# Crystals of four elements: calculated volume per atom, formation energy and maximum atomic spin moment

The values in this table were calculated, not taken from elsewhere: volume per atom, formation energy and maximum atomic spin moment for 15 crystals of four elements, from PBE+U runs in VASP 6.6.1. Unlike the other columns, the mean atomic mass came from the formula alone.

| crystal | mean atomic mass (u) | volume per atom (Å³) | formation energy (eV/atom) | max. spin moment of an atom (μB) |
|---|---|---|---|---|
| Cs3VGe2O7 (C2/c) | 54.4 | 21.5 | -2.192 | 1.87 |
| ZnTl2FeF7 (Imma) | 60.3 | 16.2 | -2.443 | 4.42 |
| CaTa2Fe2O9 (Cmc2_1) | 47.0 | 13.1 | -2.784 | 4.22 |
| K3NiPdO4 (Cmcm) | 38.5 | 17.8 | -1.344 | 1.03 |
| Cd2CoGe2O7 (P-42_1m) | 45.1 | 14.5 | -1.706 | 2.69 |
| Ba3V2WO9 (P6_3/mmc) | 56.1 | 14.0 | -2.853 | 1.84 |
| FeNiSi2O6 (C2/c) | 26.7 | 10.8 | -2.517 | 3.75 |
| Rb2MnInF6 (P-3m1) | 45.5 | 20.8 | -2.719 | 4.66 |
| YAl4Ni3O12 (Im-3) | 28.2 | 9.2 | -2.554 | 1.22 |
| Na4Ti3NiO8 (R-3m) | 26.4 | 10.8 | -2.594 | 1.77 |
| FePbCO4 (Cmce) | 48.4 | 13.5 | -1.652 | 3.75 |
| BaV4Pb3O12 (R-3) | 57.7 | 12.4 | -2.268 | 1.01 |
| Mn7Cr4NiO16 (C222) | 32.4 | 11.3 | -2.102 | 4.58 |
| La3NiPbO8 (Cmcm) | 62.4 | 15.6 | -2.672 | 2.04 |
| V3CdPbO9 (Cc) | 44.0 | 13.8 | -2.146 | 1.03 |

K3NiPdO4 had the highest formation energy in the table (-1.344 eV/atom), and Ba3V2WO9 had the lowest formation energy (-2.853 eV/atom). There was no clear trend between the formation energy and the maximum atomic spin moment in this set. With almost equal formation energy, -2.719 eV/atom for Rb2MnInF6 and -2.672 eV/atom for La3NiPbO8, the two still differed clearly in maximum atomic spin moment, 4.66 μB against 2.04 μB.